Here are 17 crystals of space group P312 that contain oxygen with their mean nearest-neighbour distance and density. The values come from SevenNet-l3i5 calculations run in SevenNet.

| crystal | mean nearest-neighbour distance (Å) | density (g/cm³) |
|---|---|---|
| Pb2Sb3AsO12 | 2.0332 | 6.5 |
| LaTiAsO6 | 1.9428 | 5.1 |
| SrBiSbO6 | 2.1024 | 5.9 |
| LiNiBrO6 | 1.8674 | 4.1 |
| LaTiSbO6 | 2.0439 | 5.4 |
| TiGeO4 | 1.7651 | 2.3 |
| AlGaCu2O4 | 1.8982 | 5.6 |
| Zr3Hf3O2 | 2.2553 | 9.8 |
| LaTiTaO6 | 2.0363 | 6.2 |
| Si3GeO8 | 1.6358 | 2.4 |
| AlInCu2O4 | 1.9150 | 5.7 |
| Pb2SbAs3O12 | 1.9663 | 6.4 |
| GaBiTeO6 | 2.0121 | 7.0 |
| LiNiClO6 | 1.8012 | 3.5 |
| PbSbAsO6 | 1.9782 | 6.5 |
| LuTiSeO6 | 1.9674 | 6.1 |
| LiNiIO6 | 1.9433 | 4.6 |

As a rule, though with exceptions, the density is higher where the mean nearest-neighbour distance is larger. Compare LaTiSbO6 and Pb2SbAs3O12: LaTiSbO6 has a mean nearest-neighbour distance of 2.0439 Å and Pb2SbAs3O12 one of 1.9663 Å, so LaTiSbO6 has the larger mean nearest-neighbour distance. Its density is lower, though: 5.4 g/cm³ for LaTiSbO6, 6.4 g/cm³ for Pb2SbAs3O12. A further exception: SrBiSbO6 has a larger mean nearest-neighbour distance than PbSbAsO6 (2.1024 Å and 1.9782 Å), and still its density of 5.9 g/cm³ is lower than the 6.5 g/cm³ of PbSbAsO6. Going down the group in LiNiClO6 1.8012 Å, LiNiBrO6 1.8674 Å, LiNiIO6 1.9433 Å, the mean nearest-neighbour distance rises at each step. One caveat: these calculations say nothing about whether every crystal here can be made, and some are known only on paper.